## Band gaps for a set of crystals of space group R-3

For 9 crystals of space group R-3 we computed the band gaps at the LDA level in FLEUR. The results are given in the following table. All calculations start from structures relaxed with r2SCAN. The mean atomic mass needs no calculation of this kind, since the formula fixes it.

\begin{tabular}{lrr}
\hline
crystal & band gap (eV) & mean atomic mass (u) \\
\hline
NaSc2FeO6 & 0.80 & 26.47 \\
NaY2FeO6 & 0.70 & 35.26 \\
Na3YCl6 & 5.09 & 37.06 \\
ZnGeO3 & 2.40 & 37.20 \\
TeSeO6 & 1.12 & 37.82 \\
NaLa2FeO6 & 0.69 & 45.26 \\
BaTiO3 & 3.51 & 46.64 \\
La2ZnNiO6 & 0.91 & 49.79 \\
La2AlRuO6 & 0.00 & 50.19 \\
\hline
\end{tabular}

- Comparing the mean atomic mass with the band gap across the table shows no clear pattern.
- The series NaSc2FeO6 0.80 eV, NaY2FeO6 0.70 eV, NaLa2FeO6 0.69 eV differs in one element only, taken further down the same group each time. The band gap goes down at each step.
- Of all the crystals listed, Na3YCl6 has the largest band gap at 5.09 eV, while La2AlRuO6 has the smallest at 0.00 eV.
- Among the 3 crystals that contain lanthanum, the mean band gap comes to 0.53 eV. The other crystals reach a mean of 2.27 eV.